### Table of band gap and formation energy: crystals that contain chlorine

Listed below are band gap and formation energy of 16 crystals that contain chlorine. All values were calculated with PBE using VASP 6.6.1. Whether every crystal here can actually be made is not shown by calculations of this kind. Some exist only on paper.

| crystal | band gap (eV) | formation energy (eV/atom) |
|---|---|---|
| Ba4H3Cl4F (I-42m) | 3.77 | −2.01 |
| RbMgCl3 (P6_3/mmc) | 4.92 | −1.96 |
| Cs3K2Cl5 (P4/mmm) | 4.90 | −1.92 |
| Li6BrClO2 (P4/mmm) | 4.61 | −1.79 |
| Na2ICl (R-3m) | 3.13 | −1.57 |
| CaMgAsCl (Pmm2) | 0.00 | −1.25 |
| CsAgCl2 (Cmcm) | 2.34 | −1.25 |
| CsCuCl2 (Cmcm) | 1.87 | −1.21 |
| Rb2Ge2I3Cl3 (Pmmm) | 0.24 | −1.07 |
| NaHgCl2 (P4/mmm) | 0.00 | −1.03 |
| NaHgCl3 (cubic perovskite) | 0.00 | −0.91 |
| PtMoPb2Cl12 (C2/m) | 0.00 | −0.87 |
| Ta2PN2Cl (Pc) | 0.00 | −0.70 |
| Ag4Br3Cl (Pm-3m) | 0.63 | −0.40 |
| AgCl (CsCl type) | 0.58 | −0.30 |
| Na4NCl (P-6m2) | 0.00 | −0.24 |

Of all entries, Na4NCl has the highest formation energy (−0.24 eV/atom) and Ba4H3Cl4F the lowest (−2.01 eV/atom). As a rule, though not in every case, the crystals with a larger band gap have a lower formation energy. An exception is Ag4Br3Cl. Its band gap, 0.63 eV, is larger than that of CaMgAsCl, 0.00 eV, but its formation energy, −0.40 eV/atom, is higher than the −1.25 eV/atom of CaMgAsCl. Averaged over the 3 crystals that contain silver, the formation energy is −0.65 eV/atom, against −1.27 eV/atom for the rest.